### Results for crystals of space group I-4m2: static permittivity and bulk modulus

The table lists the static permittivity and bulk modulus of 7 crystals of space group I-4m2, as calculated with PBE in the unnamed code.

```
crystal	static relative permittivity	bulk modulus (GPa)
CsGaF4	6.52	12
RbGaF4	6.32	15
KAlF4	6.37	18
KGaF4	7.00	18
Al3As2P	11.14	72
AlGa4P5	12.31	78
LuNbSiGeO8	17.49	191
```

As a general tendency, the bulk modulus is higher where the static permittivity is higher. One exception concerns CsGaF4 and RbGaF4. The static permittivity is higher for CsGaF4 (6.52) than for RbGaF4 (6.32), while the bulk modulus of CsGaF4, at 12 GPa, is lower than that of RbGaF4, at 15 GPa. For KGaF4 7.00, RbGaF4 6.32, CsGaF4 6.52, where one element is replaced by the next one down its group, the static permittivity does not follow a single direction. Among these crystals, the static permittivity of LuNbSiGeO8 is the highest, at 17.49. That of RbGaF4 is the lowest, at 6.32.